Calculated minimum direct gap, effective hole mass and formation energy for a set of crystals that contain oxygen

For 9 crystals that contain oxygen, the minimum direct gap, effective hole mass and formation energy given below were computed with SIESTA at the PBE level. The mean atomic mass is fixed by the chemical formula and therefore does not depend on the calculations.

| crystal | minimum direct gap (eV) | hole mass (mₑ) | mean atomic mass (u) | formation energy (eV/atom) |
|---|---|---|---|---|
| ScTa2AlO8 (I-4) | 3.5 | 1.49 | 47 | -3.04 |
| CaZnW2O8 (P2) | 3.2 | 2.71 | 50 | -2.32 |
| ZrHfSnO6 (P3m1) | 2.9 | 0.95 | 54 | -2.75 |
| CaZrAl2O6 (I-42m) | 2.7 | 1.05 | 28 | -3.10 |
| ScTaO4 (Cmmm) | 2.5 | 2.14 | 48 | -3.22 |
| La2HgSnO6 (R-3) | 1.8 | 1.66 | 69 | -2.23 |
| Mg2ZnCdO4 (Amm2) | 1.5 | 2.36 | 36 | -1.89 |
| Zn2CdSnO4 (Pm) | 1.4 | 0.83 | 53 | -1.18 |
| InPO3 (R32) | 1.1 | 1.15 | 39 | -0.99 |

For the crystals listed, the effective hole mass shows no evident dependence on the minimum direct gap. The effective hole mass ranges from 0.83 mₑ for Zn2CdSnO4 to 2.71 mₑ for CaZnW2O8. Averaged over the 3 crystals that contain tin, the effective hole mass is 1.15 mₑ. The other crystals average 1.82 mₑ.